Volume per atom and density of crystals that contain niobium

For 17 crystals that contain niobium we calculated the volume per atom and density with PET-MAD-S 1.6 in UPET, and the results are gathered in the table below.

| crystal | structure | volume per atom (Å³) | density (g/cm³) |
|---|---|---|---|
| Ba2NbSbS6 | P-3m1 | 26.279 | 4.307 |
| HfNbSi | P3m1 | 18.985 | 8.732 |
| Nb3Sn | Pm-3n | 18.779 | 8.786 |
| Nb3Pd | Cmmm | 17.238 | 9.275 |
| Nb3Ge | Cu3Au type | 17.200 | 8.480 |
| NbIr6Mo | P-6m2 | 14.667 | 18.994 |
| NbVSi2 | Immm | 14.407 | 5.763 |
| NbWSi4 | C2/m | 13.898 | 7.748 |
| K2TaNbO6 | Amm2 | 12.913 | 5.761 |
| NbGaPb2O6 | P4/mmm | 12.624 | 8.853 |
| Hf2TaNbC4 | Cmmm | 11.720 | 12.023 |
| ZrTaNbN3 | C2/c | 11.267 | 10.000 |
| Nb2CN | P4/mmm | 11.098 | 7.924 |
| ZrNbO4 | P-4m2 | 10.853 | 6.327 |
| HfTiNb2N4 | Pmm2 | 10.740 | 9.048 |
| TaNb3N4 | P-6m2 | 10.672 | 10.030 |
| Li2TaNbO6 | R-3 | 10.567 | 6.030 |

In this table the volume per atom and the density show no clear relation to each other. In g/cm³, the density equals 1.6605 times the mean atomic mass in u divided by the volume per atom in Å³. NbIr6Mo and NbVSi2 have nearly the same volume per atom, 14.667 Å³ and 14.407 Å³, yet their density differs clearly, at 18.994 g/cm³ and 5.763 g/cm³.